Computed values of defect formation energy, maximum shift of a host atom and outward shift of the neighbours for oxygen vacancies

For 21 oxygen vacancies, the defect formation energy, maximum shift of a host atom and outward shift of the neighbours were calculated with SevenNet-l3i5, using SevenNet, and the results are collected in the following table.

| crystal | crystal structure | defect | defect formation energy (eV) | max. shift of a host atom (Å) | mean outward shift of neighbours (Å) |
|---|---|---|---|---|---|
| K2Ge2Pb2O7 | P-3 | O vacancy (4-fold site), cell of 25 atoms | 3.271 | 0.59 | -0.067 |
| Sn3PbO8 | Cmmm | O vacancy (site 1 of 3), cell of 23 atoms | 2.310 | 0.48 | 0.039 |
| SiO2 | P2_1 | O vacancy (site 4 of 4), cell of 35 atoms | 5.201 | 0.68 | -0.303 |
| ZrHf3O8 | Pmm2 | O vacancy (site 3 of 6), cell of 23 atoms | 6.157 | 0.22 | -0.073 |
| MgGa4CdO8 | F-43m | O vacancy (next to 3 Ga and 1 Mg), cell of 27 atoms | 5.943 | 0.17 | -0.049 |
| Si3GeO8 | C2/m | O vacancy (site 1 of 3), cell of 35 atoms | 5.086 | 0.24 | -0.019 |
| BaSrNb2O6 | P4/mmm | O vacancy (site 3 of 3), cell of 29 atoms | 6.008 | 0.10 | -0.009 |
| Mg3Zn2O5 | C2/m | O vacancy (next to 2 Mg and 4 Zn), cell of 29 atoms | 4.747 | 0.19 | -0.105 |
| NaLiY2O4 | P2_1 | O vacancy (site 1 of 4), cell of 31 atoms | 7.302 | 0.52 | 0.117 |
| AlInCuO4 | R3m | O vacancy (next to 1 Cu and 3 In), cell of 27 atoms | 3.184 | 0.14 | 0.001 |
| TeO2 | P4_32_12 | O vacancy, cell of 23 atoms | 0.956 | 0.28 | -0.260 |
| TiGeO4 | Cmmm | O vacancy (next to 1 Ge and 2 Ti), cell of 23 atoms | 4.317 | 0.65 | -0.104 |
| Y2ScAlO6 | R3 | O vacancy (next to 1 Al, 1 Sc and 2 Y), cell of 39 atoms | 7.371 | 0.13 | 0.001 |
| LuScSi2O7 | C2 | O vacancy (site 3 of 4), cell of 32 atoms | 5.838 | 0.36 | -0.349 |
| K2TaNbO6 | Fm-3m | O vacancy, cell of 29 atoms | 5.263 | 0.12 | 0.085 |
| Ga3PO7 | R3m | O vacancy (3-fold site), cell of 32 atoms | 4.619 | 0.72 | 0.057 |
| SiGeSn2O8 | Cmm2 | O vacancy (site 3 of 4), cell of 23 atoms | 4.014 | 0.66 | -0.185 |
| ZrO2 | Ccce | O vacancy, +2% biaxial strain in the (110) plane, cell of 23 atoms | 1.052 | 0.10 | -0.046 |
| TaNbO5 | Pm | O vacancy (site 5 of 5), cell of 27 atoms | 4.996 | 0.32 | 0.302 |
| Ba2In2O5 | Ima2 | O vacancy (site 1 of 3), cell of 35 atoms | 3.406 | 0.37 | -0.325 |
| SrCu2O3 | Cmmm | O vacancy (6-fold site), cell of 35 atoms | 2.664 | 0.11 | 0.024 |

If the crystals are sorted by maximum shift of a host atom, the values of outward shift of the neighbours show no recognisable trend. The defects considered carry no charge, and the atoms added or removed are exchanged with the pure elements.